Results for point defects in crystals that contain arsenic: change in volume per atom and distance to the site's neighbours

Calculations with PBE+D3(BJ) in CP2K gave the change in volume per atom and distance to the site's neighbours of the 13 point defects in crystals that contain arsenic shown below.

```
crystal     crystal structure                                             defect  change in volume (%)  mean distance to neighbours (Å)
Al3AsP2                  C222                                           12.5% Se                   0.6                           2.5229
B4AsN3                   Pmm2                         Zn-doped, cell of 32 atoms                   3.8                           1.9111
B2SbAs                  P-4m2                                             25% Ge                   0.3                           2.1150
Al2B3As5                   C2                                           16.7% Ge                   5.3                           2.4582
InAgAsCl           I2_12_12_1                         Zn-doped, cell of 32 atoms                  −2.1                           2.4493
AlBAsN                     Cm  25% Sn, −1.5% biaxial strain in the (10-10) plane                   1.9                           2.1864
ZnGeAs2                 I-42d                                             25% Cu                  −1.5                           2.3697
In5As2P3                   Cm                                           16.7% Sn                   3.6                           2.7835
AlIn7As6P2                 Pm                                           16.7% Ge                   0.2                           2.6550
Ga2SbAs                   R3m                         Se-doped, cell of 28 atoms                   1.5                           2.6298
RbSr3AsSe2             P4/mmm                         Te-doped, cell of 28 atoms                   1.5                           3.3361
GaIn5As6                   Pm                                           8.33% Se                   1.3                           2.7431
AlTlAsP                  P3m1                                             25% Sn                   2.1                           2.8575
```

Al2B3As5 with 16.7% Ge shows the largest change in volume per atom of the set, 5.3 %, and Zn-doped InAgAsCl the smallest, −2.1 %. The data give no clear trend of distance to the site's neighbours with change in volume per atom. For the 4 entries that contain boron, the mean change in volume per atom comes to 2.8 %. For the rest it is 0.8 %.